## Films that contain nickel: work function and density of states near the Fermi level

Below are 10 films that contain nickel. For each one, the table gives work function and density of states near the Fermi level. The values come from PBEsol calculations in SIESTA. These calculations start from structures relaxed with r2SCAN.

| crystal | crystal structure | film | work function (eV) | DOS within 0.2 eV of the Fermi level (states/eV per atom) |
|---|---|---|---|---|
| NiPdSn4(101) | P4/mmm | 14.6 Å | 4.11 | 0.46 |
| Ti2NiPtSi2(100) | Pmn2_1 | 3.7 Å | 4.23 | 0.85 |
| Ni3Sn3Bi(010) | Cm | 10.2 Å | 4.30 | 0.60 |
| CoNiB2(001) | P2_1/m | 10.7 Å | 4.34 | 0.51 |
| Ni3Sn(111) | Cu3Au type | 4.2 Å | 4.57 | 1.65 |
| Al6Ni2CuPt(11-20) | P3m1 | 8.2 Å | 4.60 | 0.39 |
| Ni4PdPt2(11-20) | R3m | 4.0 Å | 4.67 | 1.86 |
| NiSi(001) | P2_13 | 4.5 Å | 4.75 | 0.41 |
| NiSi2(311) | fluorite | 14.6 Å | 4.80 | 0.21 |
| Ni3Se4(001) | C2/m | 10.5 Å | 5.24 | 0.72 |

Sorting by density of states near the Fermi level gives no clear order in work function. The two look unrelated in this set.